**Table of density of states near the Fermi level and mean nearest-neighbour distance for films that contain palladium**

Density of states near the Fermi level and mean nearest-neighbour distance were calculated for 16 films that contain palladium with PBEsol in the unnamed plane-wave code and are collected below.

| crystal | crystal structure | film | DOS within 0.2 eV of the Fermi level (states/eV per atom) | mean nearest-neighbour distance (Å) |
|---|---|---|---|---|
| AlPd8(001) | – | 8 Å, Al at the surface | 1.183 | 2.6332 |
| PdPtSi2(010) | Pmc2_1 | 18.0 Å | 0.422 | 2.4042 |
| PdSe2(001) | Pa-3 | 12.7 Å | 0.464 | 2.4586 |
| Ta5Nb3Pd(100) | – | 10 Å, Nb at the surface | 1.141 | 2.7086 |
| Co2NiPd(11-20) | R-3m | 3.8 Å | 1.453 | 2.3434 |
| Co2Ni3Pd5Ge10(100) | – | 9 Å, Co at the surface | 0.540 | 2.3559 |
| Pd3PtTe4(10-10) | – | 7 Å, Te at the surface | 0.488 | 2.7079 |
| Co4Pd3(100) | – | 10 Å, Pd at the surface | 1.074 | 2.4601 |
| Li3Ga2Pd(010) | – | 9 Å, Pd at the surface | 0.488 | 2.5315 |
| PdSe(11-20) | NiAs type | 3.8 Å | 0.986 | 2.4728 |
| Co2Pd4Si3(010) | Amm2 | 5.2 Å | 0.708 | 2.3212 |
| NiPd(10-10) | – | 9 Å, Ni at the surface | 1.774 | 2.4927 |
| Li2Ag4Pd21(10-11) | – | 11 Å, Li at the surface | 1.382 | 2.6777 |
| Co2Ni3Pd(100) | – | 8 Å, Co at the surface | 1.309 | 2.3831 |
| Ga2Pd4BiSb(100) | – | 7 Å, Bi at the surface | 0.414 | 2.5316 |
| Cu4Pd(010) | I4/m | 3.7 Å | 0.352 | 2.4726 |

The table gives no clear link between mean nearest-neighbour distance and density of states near the Fermi level.